**Calculated minimum direct gap and ionisation energy of films with (100) faces**

For 12 films with (100) faces, the table gives the minimum direct gap and ionisation energy as obtained from PBE calculations carried out with VASP. The atomic positions and cell shapes had already been relaxed with r2SCAN before the present calculations.

| crystal | crystal structure | film | minimum direct gap (eV) | ionisation energy (eV) |
|---|---|---|---|---|
| Si2Ge3Sn(100) | I-4m2 | 6.1 Å, H-capped | 1.02 | 4.4 |
| SiSn(100) | Imm2 | 8.4 Å, H-capped | 1.12 | 4.5 |
| In3SbAsP(100) | Imm2 | 6.5 Å | 0.63 | 4.7 |
| SiGe5(100) | I-4m2 | 4.0 Å, H-capped | 1.96 | 4.9 |
| AlIn2As3(100) | I-4m2 | 6.3 Å | 0.85 | 5.0 |
| PbSbS2Br(100) | C2/m | 20.5 Å | 0.73 | 5.0 |
| ZrO2(100) | P4_2/nmc | 9.0 Å | 3.08 | 5.1 |
| GaAlN2(100) | P-4m2 | 14.1 Å | 2.29 | 5.6 |
| Sr2TaGaO6(100) | I4/m | 11.1 Å | 3.28 | 5.8 |
| BaClF(100) | P4/nmm | 10.9 Å | 4.86 | 6.0 |
| LaTaSiGeO8(100) | I-4m2 | 6.9 Å | 3.04 | 7.0 |
| GeO2(100) | Pbcn | 4.3 Å | 2.26 | 8.1 |

The ionisation energy ranges from 4.4 eV for Si2Ge3Sn(100) to 8.1 eV for GeO2(100). If the crystals are compared in pairs, the one with the higher ionisation energy mostly has the larger minimum direct gap too.

PbSbS2Br(100) and SiSn(100) go against this trend. PbSbS2Br(100) has the higher ionisation energy of the two (5.0 eV against 4.5 eV), yet its minimum direct gap, 0.73 eV, is smaller than that of SiSn(100), 1.12 eV. If we separate the 4 crystals that contain oxygen from the others, their mean ionisation energy is 6.5 eV against 5.0 eV. Although the ionisation energy is almost equal for PbSbS2Br(100) (5.0 eV) and ZrO2(100) (5.1 eV), the minimum direct gap differs markedly, 0.73 eV against 3.08 eV.